**Maximum atomic spin moment and maximum gap near the Fermi level of point defects in crystals that contain hafnium**

This table covers 8 point defects in crystals that contain hafnium. Its columns give the maximum atomic spin moment and maximum gap near the Fermi level. The numbers come from PBE calculations run in CP2K. Keep in mind how the structures were prepared. They were relaxed earlier with r2SCAN.

```
crystal     crystal structure                                      defect  max. spin moment of an atom (μB)  max. gap near the Fermi level (eV)
Hf2SiSnO8               I-4m2                   V-doped, cell of 24 atoms                             1.183                                1.19
HfO2                 P4_2/nmc                  Nb-doped, cell of 24 atoms                             1.004                                3.34
ZrHfGe2O8                 I-4  Ge vacancy (site 2 of 2), cell of 23 atoms                             0.823                                3.04
ZrHfO4                 I4_1/a                  Cu-doped, cell of 24 atoms                             0.531                                3.03
HfSn3O8                  Pmmm                  Ga-doped, cell of 24 atoms                             0.137                                1.74
ZrHf2TiO8                 I-4                  Sc-doped, cell of 24 atoms                             0.109                                3.41
Zr2HfTiO8                Cmm2   O vacancy (site 2 of 4), cell of 23 atoms                             0.000                                2.23
Hf2NiPtGe2              P-4m2         Pt-on-Hf antisite, cell of 24 atoms                             0.000                                0.38
```

Let us start with the maximum gap near the Fermi level. Sc-doped ZrHf2TiO8 has the largest maximum gap near the Fermi level in the table, at 3.41 eV. The Pt-on-Hf antisite in Hf2NiPtGe2 has the smallest, at 0.38 eV. Next, compare the maximum atomic spin moment with the maximum gap near the Fermi level. In this table, the two show no clear relation.